Listed below are 9 elemental crystals with their basal-plane phonon-limited resistivity at 300 K, electron mean free path at 300 K, Drude plasma energy and basal-plane product of resistivity and mean free path, as obtained from PBEsol calculations in the unnamed plane-wave code.

| crystal | structure | basal-plane phonon-limited resistivity at 300 K (μΩ cm) | electron mean free path at 300 K (nm) | Drude plasma energy (eV) | basal-plane product of resistivity and mean free path (×10⁻¹⁶ Ω m²) |
|---|---|---|---|---|---|
| Au | I4/mmm | 2.40 | 36.4 | 8.924 | 8.3 |
| Cu | P6_3/mmc | 1.99 | 36.5 | 8.716 | 6.6 |
| Cu | R-3m | 1.91 | 37.9 | 8.703 | 6.7 |
| Pt | P6_3/mmc | 13.77 | 3.4 | 6.911 | 3.7 |
| Pd | R-3m | 12.35 | 4.8 | 6.064 | 3.9 |
| Pd | P6_3/mmc | 13.40 | 4.4 | 5.774 | 4.0 |
| Hf | P6/mmm | 31.11 | 4.6 | 4.051 | 12.7 |
| Sc | hcp | 62.67 | 2.3 | 3.946 | 13.6 |
| Sc | R-3m | 66.44 | 2.1 | 3.352 | 13.1 |

A higher basal-plane phonon-limited resistivity at 300 K mostly goes with a lower Drude plasma energy in this set. Against the trend, Au, although its basal-plane phonon-limited resistivity at 300 K (2.40 μΩ cm) is higher than that of Cu (R-3m) (1.91 μΩ cm), has a Drude plasma energy of 8.924 eV, which is higher than the 8.703 eV of Cu (R-3m).